## Crystals that contain mercury: density, mean nearest-neighbour distance and formation energy

The table below lists the density, mean nearest-neighbour distance and formation energy of 11 crystals that contain mercury, all calculated with PBEsol in VASP 6.6.1.

```
crystal,structure,density (g/cm³),mean nearest-neighbour distance (Å),formation energy (eV/atom)
ZnHgS2,P4/mmm,7.47,2.61,-0.230
Zr4Ti4Ag3Hg,I4mm,7.97,2.84,-0.100
Cd5HgTeSe5,Cm,6.07,2.65,-0.461
AgHgI2,P3m1,6.16,2.85,-0.178
Cd3HgS4,P-4m2,5.53,2.53,-0.506
ZnHg3SeS3,Pm,7.09,2.45,-0.310
Hg5PbSe3S3,Cm,7.57,2.59,-0.191
Ba2CdHgO4,P4/mmm,6.61,2.24,-1.649
La2HgGeO6,P4/mmm,7.91,2.12,-1.979
Hg4TeSeS2,P-4m2,7.80,2.61,-0.153
Cd4HgS5,P3m1,5.39,2.53,-0.529
```

Broadly speaking, the mean nearest-neighbour distance and the formation energy rise together, though there are some exceptions. One exception concerns Cd5HgTeSe5 and Hg5PbSe3S3. The mean nearest-neighbour distance is larger for Cd5HgTeSe5 (2.65 Å) than for Hg5PbSe3S3 (2.59 Å), while the formation energy of Cd5HgTeSe5, at -0.461 eV/atom, is lower than that of Hg5PbSe3S3, at -0.191 eV/atom. The mean nearest-neighbour distance is largest for AgHgI2, at 2.85 Å, and smallest for La2HgGeO6, at 2.12 Å.